**Crystals of space group Pm that contain carbon, computed density of states near the Fermi level, density and mean nearest-neighbour distance**

For 8 crystals of space group Pm that contain carbon, the density of states near the Fermi level, density and mean nearest-neighbour distance were calculated in GPAW 26.7.0 with PBE. The results are tabulated here.

```
crystal	DOS within 0.2 eV of the Fermi level (states/eV per atom)	density (g/cm³)	mean nearest-neighbour distance (Å)
Si4Ge3C	0.13	3.75	2.2088
Si3Ge4C	0.15	4.16	2.2121
Ge6SnC	0.19	5.30	2.2940
Ge2Sn5C	0.24	5.62	2.4086
Si3Sn2C3	0.25	4.29	1.9449
HfTa2NbV2C4	0.28	10.52	2.1463
Ge2Pb5C	0.40	8.60	2.5404
Ta4Ge3C	0.51	12.04	2.3672
```

Where the density of states near the Fermi level is higher, the density is usually higher too. Si3Sn2C3 has a higher density of states near the Fermi level than Ge6SnC (0.25 states/eV per atom against 0.19 states/eV per atom). Its density is nevertheless lower: 4.29 g/cm³ against 5.30 g/cm³. The 3 crystals that contain silicon have a mean density of 4.07 g/cm³, the others one of 8.42 g/cm³.